Survey of point defects in crystals that contain hafnium with respect to defect formation energy and density of states near the Fermi level

Calculations with PBEsol in VASP were carried out for 10 point defects in crystals that contain hafnium. The table gives the resulting defect formation energy and density of states near the Fermi level.

| crystal | crystal structure | defect | defect formation energy (eV) | DOS within 0.4 eV of the Fermi level (states/eV per atom) |
|---|---|---|---|---|
| HfB2 | P6/mmm | O interstitial, cell of 25 atoms | 2.05 | 0.150 |
| Hf3Al4C6 | R-3m | Hf vacancy (site 2 of 2), cell of 51 atoms | 9.91 | 0.256 |
| HfGe2 | Cmcm | B interstitial, cell of 31 atoms | 2.34 | 0.295 |
| HfTiSi4 | F222 | C interstitial, cell of 37 atoms | 1.87 | 0.298 |
| HfRu | Cmmm | Ru vacancy, −2% biaxial strain in the (110) plane, cell of 31 atoms | 2.37 | 0.305 |
| HfPtSi2 | Pmn2_1 | Hf vacancy, cell of 31 atoms | 2.43 | 0.348 |
| Zr2Hf2CN2 | R3m | Hf interstitial, cell of 29 atoms | 6.60 | 0.354 |
| HfTi3N4 | Pm-3m | O interstitial, cell of 33 atoms | 1.20 | 0.400 |
| Hf2Au | I4/mmm | Au vacancy, −0.75% biaxial strain in the (001) plane, cell of 26 atoms | 0.94 | 0.541 |
| ZrHfWMo3 | R3m | Mo vacancy, cell of 23 atoms | 3.62 | 0.780 |

The density of states near the Fermi level ranges from 0.150 states/eV per atom for the O interstitial in HfB2 to 0.780 states/eV per atom for the Mo vacancy in ZrHfWMo3. The defect formation energy and the density of states near the Fermi level do not appear to be related in any systematic way here. All defects are treated as neutral, and their energies refer to atoms exchanged with the pure elements.